This table holds calculated band gap, ionisation energy and electron affinity for 6 films that contain fluorine. The method is PBEsol, the program Quantum ESPRESSO. Before these calculations, all structures had been relaxed with PBE.

```
crystal          crystal structure                    film  band gap (eV)  ionisation energy (eV)  electron affinity (eV)
KF(001)                  rock salt                  10.8 Å            5.3                     6.0                     0.8
SrF2(111)                 fluorite                  13.5 Å            6.3                     7.7                     1.4
Sr4N2ClF(11-20)                  –  8 Å, Cl at the surface            0.8                     2.6                     1.8
Sr2NF(11-20)                     –   8 Å, F at the surface            0.6                     2.4                     1.8
MgF2(100)                   rutile                  11.7 Å            6.3                     9.5                     3.2
BaSrF4(11-20)                 R-3m                   6.4 Å            5.3                     6.2                     0.9
```

A higher ionisation energy tends to go with a larger band gap.